## Table of Young's modulus, transverse speed of sound and longitudinal speed of sound for crystals of space group Pa-3

The table lists the Young's modulus, transverse speed of sound and longitudinal speed of sound of 9 crystals of space group Pa-3, calculated with rev-vdW-DF2 in VASP 6.6.1.

| crystal | Young's modulus (GPa) | transverse speed of sound (km/s) | longitudinal speed of sound (km/s) |
|---|---|---|---|
| TiTe2 | 69 | 2.0 | 4.034 |
| HfTe2 | 72 | 1.8 | 3.602 |
| MgSe2 | 78 | 2.6 | 4.603 |
| TiSe2 | 87 | 2.4 | 4.922 |
| TiS2 | 104 | 3.3 | 6.763 |
| WSe2 | 139 | 2.4 | 4.582 |
| WS2 | 159 | 2.7 | 5.396 |
| RuSe2 | 236 | 3.5 | 5.837 |
| RuS2 | 304 | 4.5 | 7.501 |

RuS2 tops the table in Young's modulus with 304 GPa, while TiTe2 is at the bottom with 69 GPa. Where the Young's modulus is higher, the transverse speed of sound is usually higher too. One exception is WSe2 compared with MgSe2: a higher Young's modulus (139 GPa against 78 GPa), but a lower transverse speed of sound (2.4 km/s against 2.6 km/s). With one element replaced by the next in its group, the Young's modulus goes down each time: TiS2 104 GPa, TiSe2 87 GPa, TiTe2 69 GPa.